This table covers 6 crystals of space group I4_1md. It gives their basal-plane phonon-limited resistivity at 300 K, elastic constant C11 and electron–phonon coupling constant, calculated with PBEsol. The program was the unnamed code.

| crystal | basal-plane phonon-limited resistivity at 300 K (μΩ cm) | C11 (GPa) | electron–phonon coupling λ |
|---|---|---|---|
| WMoC | 19.94 | 712.4 | 0.46 |
| TiNbCN | 15.64 | 678.0 | 0.64 |
| ZrNbCN | 22.70 | 625.9 | 0.86 |
| TiWN | 35.47 | 548.3 | 0.46 |
| TiMoC | 65.30 | 458.3 | 0.55 |
| TiMoN | 79.76 | 452.0 | 0.97 |

There is a negative tendency. Where the elastic constant C11 is higher, the basal-plane phonon-limited resistivity at 300 K is mostly lower. Not every pair fits. For WMoC the elastic constant C11 is 712.4 GPa and the basal-plane phonon-limited resistivity at 300 K is 19.94 μΩ cm. For TiNbCN they are 678.0 GPa and 15.64 μΩ cm. The basal-plane phonon-limited resistivity at 300 K of WMoC is higher, although its elastic constant C11 is higher. The highest elastic constant C11 belongs to WMoC, at 712.4 GPa. The lowest elastic constant C11 belongs to TiMoN, at 452.0 GPa.